Table: volume per atom, formation energy and density of crystals that contain tellurium

We calculated volume per atom, formation energy and density for 16 crystals that contain tellurium. The method was PBE and the program was GPAW. The results are collected in the table below. The mean atomic mass follows from the formula alone. No calculation of the crystal is needed for it.

```
crystal               mean atomic mass (u)  volume per atom (Å³)  formation energy (eV/atom)  density (g/cm³)
HgTe (zinc blende)                   164.1                36.718                     −0.2006             7.42
HgCdTe2 (Ima2)                       142.1                36.300                     −0.3291             6.50
HgCdTe2 (R3m)                        142.1                36.299                     −0.3292             6.50
CdHg3Te2SeS (Cm)                     135.1                32.430                     −0.2719             6.92
InAuTeSe (R3m)                       129.6                32.150                     −0.2663             6.69
Ge2SnTe3 (Cm)                        107.8                30.057                     −0.1425             5.96
FeTe2 (Pnnm)                         103.7                21.246                     −0.1927             8.10
MnTe2 (Fd-3m)                        103.4                27.003                     −0.2175             6.36
GeTe (NiAs type)                     100.1                27.465                     −0.0270             6.05
MoTeSe6 (P4/mmm)                      87.2                35.835                      0.4420             4.04
Ga2TeSe (Pbcm)                        86.5                26.448                     −0.3362             5.43
Cu2Te (antifluorite)                  84.9                19.616                      0.0929             7.19
Sn4Te3S5 (R3m)                        84.8                28.260                     −0.2479             4.98
Zr2TeN (P4/mmm)                       81.0                19.393                     −0.0933             6.94
Mg4CdTe4S (Imm2)                      75.2                32.238                     −0.8548             3.87
Ba2MgTeO6 (Fm-3m)                     52.3                13.867                     −2.2599             6.26
```

Of all the crystals here, HgTe has the largest volume per atom, with 36.718 Å³. The smallest volume per atom is found for Ba2MgTeO6, with 13.867 Å³. Sorting the rows by volume per atom reveals a pattern. Crystals whose volume per atom is larger tend to have a mean atomic mass that is higher, though not in every case. Not every pair fits. Compare Mg4CdTe4S (volume per atom 32.238 Å³, mean atomic mass 75.2 u) with FeTe2 (volume per atom 21.246 Å³, mean atomic mass 103.7 u). The volume per atom is larger for Mg4CdTe4S, and yet the mean atomic mass is lower. Of the crystals in the table, 4 contain mercury. These have a mean volume per atom of 35.437 Å³. The other crystals have a mean of 26.131 Å³.

Not every crystal in this list is known to be makeable. Calculations like these do not settle that question, and some of the crystals exist only on paper.